## Lattice parameter b and band gap of crystals of space group Pm that contain arsenic from calculation

We calculate the lattice parameter b and band gap of 9 crystals of space group Pm that contain arsenic with PBEsol, using ABINIT, and collect the results in the table below. The mean atomic mass is not a result of the calculations. It follows directly from the formula.

```
crystal       mean atomic mass (u)  b (Å)  band gap (eV)
Ga2Sb2AsP3                      69  3.816           0.00
AlGa3As2P2                      56  3.931           1.21
AlGa3SbAs2P                     67  4.050           0.40
Al3GaSbAs2P                     57  4.059           0.57
GaInAsP                         73  4.066           0.25
AlGa3Sb2As2                     79  4.174           0.23
Al3GaSb2As2                     68  4.181           0.41
Ga2In2SbAs2P                    84  4.181           0.00
GaIn3SbAs2P                     90  4.258           0.00
```

Of all entries, GaIn3SbAs2P shows the largest lattice parameter b (4.258 Å) and Ga2Sb2AsP3 the smallest (3.816 Å). In general, a higher mean atomic mass goes with a larger lattice parameter b in this table. Ga2Sb2AsP3 and Al3GaSbAs2P go against the tendency. The mean atomic mass of Ga2Sb2AsP3 is higher (69 u, compared with 57 u), and still its lattice parameter b is smaller: 3.816 Å compared with 4.059 Å. Another exception appears for GaInAsP and Al3GaSb2As2. The mean atomic mass of GaInAsP is higher than that of Al3GaSb2As2, at 73 u versus 68 u, but GaInAsP has a smaller lattice parameter b: 4.066 Å compared with 4.181 Å. The mean lattice parameter b is 4.168 Å for the 3 crystals that contain indium and 4.035 Å for the rest.